## The density of states near the Fermi level, surface energy and work function of films with (110) faces

For 12 films with (110) faces, the density of states near the Fermi level, surface energy and work function were calculated with PBEsol using the unnamed code, and the results are given in the following table.

| crystal | crystal structure | film | DOS within 0.2 eV of the Fermi level (states/eV per atom) | surface energy (J/m²) | work function (eV) |
|---|---|---|---|---|---|
| MnCo3(110) | P4/mmm | 5.9 Å | 1.167 | 2.61 | 4.855 |
| Nb2Au3(110) | I4/mmm | 6.1 Å | 0.816 | 1.89 | 4.546 |
| CoNiPd2(110) | Pmm2 | 10.6 Å | 1.212 | 1.86 | 5.148 |
| Nb5CN4(110) | I4/m | 14.8 Å | 0.396 | 1.82 | 3.292 |
| ZrHfN2(110) | P4/mmm | 11.3 Å | 0.316 | 1.66 | 2.360 |
| Hf4TiN5(110) | I4/mmm | 6.7 Å | 0.363 | 1.62 | 2.372 |
| FeRu2Pb(110) | Heusler | 8.8 Å | 1.170 | 1.61 | 4.488 |
| LaPt2Si2(110) | P4/nmm | 4.3 Å | 0.717 | 1.47 | 4.005 |
| Sc5NiAg4(110) | P4/mmm | 4.6 Å | 1.084 | 1.23 | 3.438 |
| LaH2(110) | fluorite | 4.0 Å | 0.435 | 0.93 | 2.174 |
| Li(110) | fcc | 9.2 Å | 0.573 | 0.56 | 3.089 |
| CuSe(110) | zinc blende | 9.6 Å | 0.765 | 0.46 | 5.660 |

The largest work function in the table was that of CuSe(110) (5.660 eV), and the smallest was that of LaH2(110) (2.174 eV). Crystals with a larger work function tended to have a higher density of states near the Fermi level as well.

This tendency did not hold for CuSe(110) and FeRu2Pb(110). Although CuSe(110) had the larger work function (5.660 eV against 4.488 eV), its density of states near the Fermi level of 0.765 states/eV per atom was lower than the 1.170 states/eV per atom of FeRu2Pb(110). Splitting the table gave a mean work function of 2.675 eV for the 3 crystals that contain nitrogen and of 4.156 eV for the others.